Calculations with rSCAN in GPAW gave the density of states near the Fermi level and Fermi velocity of 9 crystals that contain gold. The table below shows the results. Before the calculations, all structures were relaxed with PBEsol. Unlike the other values, the mean atomic mass follows directly from the formula.

```
crystal	structure	DOS within 0.2 eV of the Fermi level (states/eV per atom)	mean atomic mass (u)	mean Fermi velocity (×10⁵ m/s)
ZrAu2	I4/mmm	0.530	161.72	2.515
FeAuPt2	P4/mmm	0.634	160.74	3.995
LaCdCuAu	F-43m	0.856	127.96	4.705
InAuSb2	P3m1	0.517	138.83	6.684
InAuSb2	P-4m2	0.474	138.83	7.161
Li3Au	Fm-3m	0.307	54.45	7.667
MnAu2	I4/mmm	0.274	149.63	9.389
AgAu	Pmmn	0.275	152.42	11.512
CuAgAuSn	F-43m	0.221	121.77	11.602
```

The Fermi velocity of CuAgAuSn is 11.602 ×10⁵ m/s. This is the highest value in the table. The Fermi velocity of ZrAu2 is the lowest, at 2.515 ×10⁵ m/s. Crystals with a higher Fermi velocity mostly have a lower density of states near the Fermi level. LaCdCuAu goes against this tendency when set beside ZrAu2. Its Fermi velocity is higher (4.705 ×10⁵ m/s against 2.515 ×10⁵ m/s). Its density of states near the Fermi level is higher (0.856 states/eV per atom against 0.530 states/eV per atom).